## Crystals that contain selenium: maximum zone-centre phonon frequency without LO shift and volume per atom

The table lists the maximum zone-centre phonon frequency without LO shift and volume per atom of 10 crystals that contain selenium, calculated with PET-MAD-S 1.6 in UPET 0.3.1. Values of the mean atomic mass were not calculated but follow from the composition stated in the formula.

```
crystal     structure  max. phonon at Γ, no LO shift (cm⁻¹)  volume per atom (Å³)  mean atomic mass (u)
ZnPb2SeS2        P3m1                                252.95                24.257                 103.8
Sn6TeSe2S3     P4/mmm                                184.45                27.086                  91.2
ZnSnTeSe         P3m1                                196.36                33.114                  97.7
AgBiSe2          R-3m                                154.75                24.910                 118.7
K5LiSe3         P-62m                                389.98                35.272                  48.8
NbPSe4           Cmmm                                279.76                23.129                  73.3
V2Se8I           I422                                346.75                26.934                  78.2
Sn2PbSe3        P-3m1                                150.38                28.205                 113.6
GeBi2Te3Se       Imm2                                170.11                33.363                 136.1
SnPb2SeS2        Imm2                                201.13                27.032                 112.7
```

K5LiSe3 has the highest maximum zone-centre phonon frequency without LO shift in the table, 389.98 cm⁻¹. The lowest value, 150.38 cm⁻¹, belongs to Sn2PbSe3. In general, the maximum zone-centre phonon frequency without LO shift is lower where the mean atomic mass is higher. Although ZnPb2SeS2 has a higher mean atomic mass than Sn6TeSe2S3 (103.8 u and 91.2 u), its maximum zone-centre phonon frequency without LO shift of 252.95 cm⁻¹ is higher than the 184.45 cm⁻¹ of Sn6TeSe2S3. In addition, GeBi2Te3Se has a higher mean atomic mass than Sn2PbSe3 (136.1 u and 113.6 u, respectively) but a higher maximum zone-centre phonon frequency without LO shift (170.11 cm⁻¹ and 150.38 cm⁻¹, respectively), which constitutes a further exception. The mean maximum zone-centre phonon frequency without LO shift is 183.08 cm⁻¹ for the 4 crystals that contain tin and 265.72 cm⁻¹ for the rest.